**Crystals of space group P3_221: minimum direct gaps**

For 6 crystals of space group P3_221 we calculated the minimum direct gaps with HSE06@PBE, running GPAW, and the results are summarised below. The geometries used here come from an earlier relaxation with PBE. Unlike the other columns, the mean atomic mass comes straight from the formula rather than from the calculations.

```
crystal  minimum direct gap (eV)  mean atomic mass (u)
AlNO4                        7.6                  17.5
SiO2                         7.8                  20.0
AlPO4                        7.6                  20.3
CO2                          8.7                  14.7
InNO4                        3.7                  32.1
GaNO4                        5.8                  24.6
```

The minimum direct gap generally runs against the mean atomic mass: where one is higher, the other is usually smaller. Compare SiO2 and AlNO4: 20.0 u against 17.5 u for the mean atomic mass, but 7.8 eV against 7.6 eV for the minimum direct gap, so the minimum direct gap of SiO2 is larger despite its higher mean atomic mass.